# Calculated values of outward shift of the neighbours and maximum shift of a host atom for a set of point defects in crystals that contain tellurium

Each row below is one of 8 point defects in crystals that contain tellurium, with its outward shift of the neighbours and maximum shift of a host atom as calculated by the unnamed code using PBE.

```
crystal	crystal structure	defect	mean outward shift of neighbours (Å)	max. shift of a host atom (Å)
Pt3Te4Se2	Cm	Te vacancy (site 3 of 4), cell of 26 atoms	0.07	0.2
In2Te3	Immm	Te vacancy (site 4 of 4), cell of 29 atoms	0.06	0.2
InBTeF4	F-43m	In vacancy, cell of 27 atoms	0.05	0.2
Ge3SnTe2Se2	Pm	Sn-on-Te antisite (6-fold site), cell of 32 atoms	-0.05	0.2
Cd6TeSe4S	P3m1	Cd vacancy (site 6 of 6), cell of 35 atoms	-0.08	0.1
GaSb3Te2Se4	–	Sb-on-Te antisite (site 2 of 2), sheet, cell of 20 atoms	-0.16	0.5
Ga2Te2S	Cc	Ga vacancy (next to 2 S and 2 Te), cell of 39 atoms	-0.20	1.4
FePTe3	–	P vacancy, sheet, cell of 29 atoms	-1.05	1.0
```

There is a general trend in the table for the maximum shift of a host atom to be smaller where the outward shift of the neighbours is larger. One exception is the Te vacancy in Pt3Te4Se2. Its outward shift of the neighbours is larger than that of the Cd vacancy in Cd6TeSe4S (0.07 Å against -0.08 Å), yet its maximum shift of a host atom is larger (0.2 Å against 0.1 Å).

At the upper end of the maximum shift of a host atom range is the Ga vacancy in Ga2Te2S, with 1.4 Å. At the lower end is the Cd vacancy in Cd6TeSe4S, with 0.1 Å. If you split the table, the 4 crystals that contain selenium come to a mean maximum shift of a host atom of 0.2 Å, compared with 0.7 Å for the rest.